### Mean nearest-neighbour distance and surface energy for a set of films that contain silicon

This table contains 14 films that contain silicon and their mean nearest-neighbour distance and surface energy, each calculated with PET-OMat-S in UPET.

```
crystal            crystal structure    film  mean nearest-neighbour distance (Å)  surface energy (J/m²)
TiTa2Si2(100)                 P4/mbm   6.6 Å                               2.5328                    2.6
SiC(11-20)                      P3m1   4.6 Å                               1.6894                    2.5
CrSi(001)                      P2_13   6.9 Å                               2.3455                    2.2
CoSi2(110)                  fluorite  11.3 Å                               2.3066                    1.6
NiPd2IrSi2(11-20)               P3m1   4.0 Å                               2.3121                    1.5
TiSiGe(001)                     C2/c   6.5 Å                               2.5677                    1.5
Ni2SiGe(010)                  Pmn2_1   5.3 Å                               2.3396                    1.5
CeFeNiSi(001)                   Cmcm   4.0 Å                               2.2352                    1.5
NiPtSiGe(010)                 P2_1/m   5.4 Å                               2.3275                    1.3
Si3GeC2(100)                   I-4m2   8.2 Å                               1.9601                    1.2
Si6Ge3C(010)                      Cm   5.6 Å                               2.1935                    1.2
FePdSi2(100)                    P2_1  13.9 Å                               2.3649                    1.1
CaSiGe(11-20)                    R3m   9.7 Å                               2.6099                    0.9
CdSiAs2(11-20)                   R3m   4.2 Å                               2.3822                    0.2
```

- No consistent relation between the mean nearest-neighbour distance and the surface energy is apparent here.
- Although CrSi(001) and FePdSi2(100) differ little in mean nearest-neighbour distance, with 2.3455 Å and 2.3649 Å, the surface energy is 2.2 J/m² for CrSi(001) and 1.1 J/m² for FePdSi2(100).
- CaSiGe(11-20) shows the largest mean nearest-neighbour distance, 2.6099 Å, while SiC(11-20) shows the smallest mean nearest-neighbour distance, 1.6894 Å.